Computed mean nearest-neighbour distance, formation energy and maximum zone-centre phonon frequency without LO shift of crystals of space group Amm2

This record gives calculated mean nearest-neighbour distance, formation energy and maximum zone-centre phonon frequency without LO shift for 12 crystals of space group Amm2. The calculations were run in SevenNet 0.13.0 with SevenNet-l3i5.

```
crystal      mean nearest-neighbour distance (Å)  formation energy (eV/atom)  max. phonon at Γ, no LO shift (cm⁻¹)
ZrSnPb2O6                                  2.164                      −1.904                                   673
Al3CoNiPt                                  2.490                      −0.741                                   374
BaZr2SnO6                                  2.156                      −2.797                                   668
TaNb2C3                                    2.278                      −0.148                                   500
Al4SbAs3                                   2.524                      −0.388                                   346
Ni2Pd3PtSi3                                2.376                      −0.678                                   382
Co4NiRu3                                   2.492                       0.122                                   304
TiGe2SnO6                                  1.917                      −1.692                                   690
Mg2ZrTiO6                                  1.938                      −2.733                                   861
HfTi2NbSi8                                 2.529                      −0.565                                   392
TiAl4Cu                                    2.721                      −0.281                                   331
BaCaZr2O6                                  2.165                      −3.184                                   742
```

The maximum zone-centre phonon frequency without LO shift ranged from 304 cm⁻¹ for Co4NiRu3 to 861 cm⁻¹ for Mg2ZrTiO6. As a rule, where the maximum zone-centre phonon frequency without LO shift was higher, the mean nearest-neighbour distance was smaller. Against the tendency, HfTi2NbSi8 shows a higher maximum zone-centre phonon frequency without LO shift than Al3CoNiPt (392 cm⁻¹ vs. 374 cm⁻¹), while its mean nearest-neighbour distance is larger (2.529 Å vs. 2.490 Å). Of the entries, 5 contain oxygen. Their mean maximum zone-centre phonon frequency without LO shift was 727 cm⁻¹, against 376 cm⁻¹ for the others.